The table lists shear modulus, transverse speed of sound and mean nearest-neighbour distance for 11 crystals that contain silicon, calculated with r2SCAN in the unnamed code.

```json
[
  {"crystal": "VMoSiGe3 (Cm)", "shear modulus (GPa)": 139, "transverse speed of sound (km/s)": 4.28, "mean nearest-neighbour distance (Å)": 2.618},
  {"crystal": "WMoSi2Ge2 (P4mm)", "shear modulus (GPa)": 177, "transverse speed of sound (km/s)": 4.35, "mean nearest-neighbour distance (Å)": 2.618},
  {"crystal": "ZrHf3Si8 (Cm)", "shear modulus (GPa)": 99, "transverse speed of sound (km/s)": 3.71, "mean nearest-neighbour distance (Å)": 2.555},
  {"crystal": "Nb2V2Si4As3P (I4mm)", "shear modulus (GPa)": 105, "transverse speed of sound (km/s)": 4.17, "mean nearest-neighbour distance (Å)": 2.547},
  {"crystal": "MgSiAs2 (I-42d)", "shear modulus (GPa)": 32, "transverse speed of sound (km/s)": 3.00, "mean nearest-neighbour distance (Å)": 2.424},
  {"crystal": "NiSi (Pmmn)", "shear modulus (GPa)": 79, "transverse speed of sound (km/s)": 3.52, "mean nearest-neighbour distance (Å)": 2.332},
  {"crystal": "Si6Ge2Sn3C (P3)", "shear modulus (GPa)": 56, "transverse speed of sound (km/s)": 3.59, "mean nearest-neighbour distance (Å)": 2.257},
  {"crystal": "Si7C (Pmm2)", "shear modulus (GPa)": 79, "transverse speed of sound (km/s)": 5.63, "mean nearest-neighbour distance (Å)": 2.138},
  {"crystal": "Si7Ge3SnC5 (Cm)", "shear modulus (GPa)": 79, "transverse speed of sound (km/s)": 4.31, "mean nearest-neighbour distance (Å)": 2.027},
  {"crystal": "Mg4HfSiO8 (F-43m)", "shear modulus (GPa)": 76, "transverse speed of sound (km/s)": 3.94, "mean nearest-neighbour distance (Å)": 1.868},
  {"crystal": "SiO2 (P4_2/mnm)", "shear modulus (GPa)": 227, "transverse speed of sound (km/s)": 7.29, "mean nearest-neighbour distance (Å)": 1.760}
]
```

The highest transverse speed of sound in the table belongs to SiO2 (7.29 km/s), the lowest to MgSiAs2 (3.00 km/s). Crystals with a higher transverse speed of sound mostly have a higher shear modulus as well. Si7C and VMoSiGe3 deviate from this tendency. Si7C has the higher transverse speed of sound of the two (5.63 km/s against 4.28 km/s), yet its shear modulus is lower than that of VMoSiGe3 (79 GPa against 139 GPa). WMoSi2Ge2 and Si7Ge3SnC5 have nearly the same transverse speed of sound (4.35 km/s and 4.31 km/s) but clearly different shear moduli (177 GPa and 79 GPa).